# Computed change in volume per atom and maximum gap near the Fermi level of point defects in crystals that contain bromine

This entry collects change in volume per atom and maximum gap near the Fermi level of 9 point defects in crystals that contain bromine, each obtained with rev-vdW-DF2 in VASP 6.6.1.

<table>
<tr><th>crystal</th><th>crystal structure</th><th>defect</th><th>change in volume (%)</th><th>max. gap near the Fermi level (eV)</th></tr>
<tr><td>Ga2AsBr</td><td>R3m</td><td>25% S, −0.5% biaxial strain in the (0001) plane</td><td>-4.4</td><td>0.957</td></tr>
<tr><td>AuBr</td><td>P4_2/ncm</td><td>6.25% Pt</td><td>-1.5</td><td>0.952</td></tr>
<tr><td>TiBr3</td><td>R-3</td><td>25% Mn</td><td>1.9</td><td>0.830</td></tr>
<tr><td>GePbPBr</td><td>Pmn2_1</td><td>12.5% Al</td><td>-0.4</td><td>0.268</td></tr>
<tr><td>BiSBr</td><td>Pnma</td><td>Cl-doped, cell of 24 atoms</td><td>-0.7</td><td>1.844</td></tr>
<tr><td>InBr</td><td>Cmcm</td><td>Cl-doped, cell of 24 atoms</td><td>-0.7</td><td>1.114</td></tr>
<tr><td>BeBr2</td><td>Ibam</td><td>12.5% Se</td><td>-2.1</td><td>3.688</td></tr>
<tr><td>Bi2BrClO2</td><td>P4mm</td><td>Hf-doped, cell of 24 atoms</td><td>-0.6</td><td>2.512</td></tr>
<tr><td>BrF3</td><td>Cmc2_1</td><td>12.5% Te</td><td>2.1</td><td>2.119</td></tr>
</table>

Sorting by maximum gap near the Fermi level does not bring the changes in volume per atom into any clear order.